The table lists work function and density of states near the Fermi level for 14 films that contain platinum, calculated with revPBE in GPAW 26.7.0. The geometries come from an earlier PBEsol relaxation.

```json
[
  {"crystal": "Pd2Pt(0001)", "crystal structure": "P-3m1", "film": "13.5 Å", "work function (eV)": 5.0, "DOS within 0.2 eV of the Fermi level (states/eV per atom)": 1.9},
  {"crystal": "PdPt(11-20)", "crystal structure": "R-3m", "film": "6.9 Å", "work function (eV)": 4.7, "DOS within 0.2 eV of the Fermi level (states/eV per atom)": 1.8},
  {"crystal": "VPt3(111)", "crystal structure": "Cu3Au type", "film": "8.9 Å", "work function (eV)": 5.1, "DOS within 0.2 eV of the Fermi level (states/eV per atom)": 1.2},
  {"crystal": "TaPtSi2(100)", "crystal structure": "Pmn2_1", "film": "3.5 Å", "work function (eV)": 4.3, "DOS within 0.2 eV of the Fermi level (states/eV per atom)": 0.8},
  {"crystal": "AlNi2Pt(110)", "crystal structure": "–", "film": "8 Å, Pt at the surface", "work function (eV)": 4.9, "DOS within 0.2 eV of the Fermi level (states/eV per atom)": 0.8},
  {"crystal": "TiPtSi2(010)", "crystal structure": "Pmn2_1", "film": "11.2 Å", "work function (eV)": 3.8, "DOS within 0.2 eV of the Fermi level (states/eV per atom)": 0.7},
  {"crystal": "PtSn(11-20)", "crystal structure": "NiAs type", "film": "4.1 Å", "work function (eV)": 4.4, "DOS within 0.2 eV of the Fermi level (states/eV per atom)": 0.6},
  {"crystal": "CdPtPb(110)", "crystal structure": "–", "film": "9 Å, Cd at the surface", "work function (eV)": 4.0, "DOS within 0.2 eV of the Fermi level (states/eV per atom)": 0.5},
  {"crystal": "YZnPt(110)", "crystal structure": "I4mm", "film": "12.4 Å", "work function (eV)": 3.4, "DOS within 0.2 eV of the Fermi level (states/eV per atom)": 0.5},
  {"crystal": "Pt2SiGe(010)", "crystal structure": "P2_1/m", "film": "7.3 Å", "work function (eV)": 4.6, "DOS within 0.2 eV of the Fermi level (states/eV per atom)": 0.4},
  {"crystal": "InPt2As(100)", "crystal structure": "Pmn2_1", "film": "7.4 Å", "work function (eV)": 4.4, "DOS within 0.2 eV of the Fermi level (states/eV per atom)": 0.4},
  {"crystal": "AlPt(110)", "crystal structure": "P4/mmm", "film": "18.1 Å", "work function (eV)": 4.7, "DOS within 0.2 eV of the Fermi level (states/eV per atom)": 0.3},
  {"crystal": "Al4Cu3Pt2(110)", "crystal structure": "–", "film": "12 Å, Pt at the surface", "work function (eV)": 4.6, "DOS within 0.2 eV of the Fermi level (states/eV per atom)": 0.3},
  {"crystal": "PtSi(100)", "crystal structure": "Pnma", "film": "13.9 Å", "work function (eV)": 4.9, "DOS within 0.2 eV of the Fermi level (states/eV per atom)": 0.3}
]
```

Here the density of states near the Fermi level and the work function are not clearly related. Values of work function run from 3.4 eV (YZnPt(110)) up to 5.1 eV (VPt3(111)).